# Formation energy and volume per atom across crystals that contain oxygen

For 11 crystals that contain oxygen I calculated the formation energy and volume per atom with MACE-MPA-0, using MACE 0.3.16. The results are in the table below.

| crystal | formation energy (eV/atom) | volume per atom (Å³) |
|---|---|---|
| LaScTaNbO8 (P2) | -3.272 | 13.18 |
| Ti3GeO8 (Cmmm) | -2.815 | 10.43 |
| HfTiZn2O6 (C2/m) | -2.642 | 12.70 |
| ZrSi2GeO8 (I-4) | -2.576 | 9.89 |
| Ta2InCuO6 (R32) | -2.135 | 12.64 |
| SiCO4 (P-6m2) | -1.798 | 13.54 |
| BaLiCuO2 (P-4m2) | -1.718 | 16.62 |
| Cd4SiGeO8 (P3m1) | -1.692 | 14.15 |
| Zn4CdO5 (Imm2) | -1.470 | 13.21 |
| PdPb2O3 (Immm) | -0.914 | 16.15 |
| KNa2AuO2 (Imm2) | -0.888 | 21.28 |

- Of all entries, KNa2AuO2 has the highest formation energy, at -0.888 eV/atom, and LaScTaNbO8 has the lowest, at -3.272 eV/atom.
- Crystals with a larger volume per atom mostly have a higher formation energy as well, though not in every case.
- LaScTaNbO8 does not fit the trend. Compared with ZrSi2GeO8, its volume per atom is larger (13.18 Å³ against 9.89 Å³), while its formation energy is lower (-3.272 eV/atom against -2.576 eV/atom).
- LaScTaNbO8 and Zn4CdO5 are close in volume per atom, at 13.18 Å³ and 13.21 Å³, yet their formation energies are -3.272 eV/atom and -1.470 eV/atom.